### Computed minimum direct gaps of selected crystals of three elements

The table lists the minimum direct gaps of 8 crystals of three elements, as calculated at the r2SCAN+rVV10 level with VASP. The geometries used were obtained from a preceding relaxation with r2SCAN. The mean atomic mass was determined from the formula of each crystal, not from the calculations.

```
crystal	structure	minimum direct gap (eV)	mean atomic mass (u)
NbAlO4	C2/m	4.190	30.6
ZnAl2S4	I-4	3.698	35.4
Ca5SeS4	C2/m	3.108	40.8
TaAgO3	R-3c	2.316	67.4
MgGeP2	Pna2_1	1.910	39.7
TaNbS5	P2_1/m	1.229	62.0
Nb2Pd3Se8	Pbam	0.773	87.4
In3SbP2	Imm2	0.294	88.0
```

The minimum direct gap and the mean atomic mass are found to change in opposite directions in most cases. Not every pair fits. For Ca5SeS4 the minimum direct gap is 3.108 eV and the mean atomic mass is 40.8 u. For MgGeP2 they are 1.910 eV and 39.7 u. The mean atomic mass of Ca5SeS4 is higher, although its minimum direct gap is larger. Among the crystals listed, the minimum direct gap is largest for NbAlO4, at 4.190 eV, and smallest for In3SbP2, at 0.294 eV.